Table of change in volume per atom and distance to the site's neighbours for point defects in crystals that contain oxygen

This page collects the calculated change in volume per atom and distance to the site's neighbours of 11 point defects in crystals that contain oxygen, obtained with PET-OMat-S in UPET.

```json
[
  {"crystal": "VAlO4", "crystal structure": "I-4m2", "defect": "Hg-doped, cell of 30 atoms", "change in volume (%)": 10.585, "mean distance to neighbours (Å)": 2.39},
  {"crystal": "CsAlO2", "crystal structure": "I4_1/amd", "defect": "Hg-doped, −1% biaxial strain in the (001) plane, cell of 32 atoms", "change in volume (%)": 4.100, "mean distance to neighbours (Å)": 2.21},
  {"crystal": "NbBiO4", "crystal structure": "P2/c", "defect": "Zr-doped, cell of 24 atoms", "change in volume (%)": 1.521, "mean distance to neighbours (Å)": 2.13},
  {"crystal": "MgCu2O3", "crystal structure": "Pmmn", "defect": "Ag-doped, cell of 48 atoms", "change in volume (%)": 1.117, "mean distance to neighbours (Å)": 2.18},
  {"crystal": "Ba2LaNbO6", "crystal structure": "C2/m", "defect": "8.33% F", "change in volume (%)": 1.000, "mean distance to neighbours (Å)": 2.37},
  {"crystal": "Cd2SO", "crystal structure": "Cmmm", "defect": "Cl-doped, +0.5% biaxial strain in the (110) plane, cell of 32 atoms", "change in volume (%)": 0.955, "mean distance to neighbours (Å)": 2.64},
  {"crystal": "Sr2MnO4", "crystal structure": "I4/mmm", "defect": "Fe-doped, cell of 28 atoms", "change in volume (%)": 0.848, "mean distance to neighbours (Å)": 1.97},
  {"crystal": "MgZn2O3", "crystal structure": "Cm", "defect": "Cu-doped, cell of 36 atoms", "change in volume (%)": -0.176, "mean distance to neighbours (Å)": 2.02},
  {"crystal": "LiNbZnO4", "crystal structure": "P4_322", "defect": "Ta-doped, cell of 28 atoms", "change in volume (%)": -0.182, "mean distance to neighbours (Å)": 2.02},
  {"crystal": "PbO2", "crystal structure": "Pa-3", "defect": "Nb-doped, cell of 48 atoms", "change in volume (%)": -1.014, "mean distance to neighbours (Å)": 2.05},
  {"crystal": "ZnSnO3", "crystal structure": "C2/m", "defect": "Al-doped, cell of 30 atoms", "change in volume (%)": -2.774, "mean distance to neighbours (Å)": 1.99}
]
```

Cl-doped Cd2SO tops the table in distance to the site's neighbours with 2.64 Å, while Fe-doped Sr2MnO4 is at the bottom with 1.97 Å. Where the distance to the site's neighbours is larger, the change in volume per atom is usually larger too. Compare Cl-doped Cd2SO and Hg-doped CsAlO2: the distance to the site's neighbours of Cl-doped Cd2SO is larger (2.64 Å against 2.21 Å), but its change in volume per atom is smaller (0.955 % against 4.100 %). The distance to the site's neighbours averages 2.01 Å among the 3 crystals that contain zinc and 2.24 Å among the rest. Hg-doped VAlO4 (2.39 Å) and Ba2LaNbO6 with 8.33% F (2.37 Å) hardly differ in distance to the site's neighbours, but their change in volume per atom is 10.585 % and 1.000 %.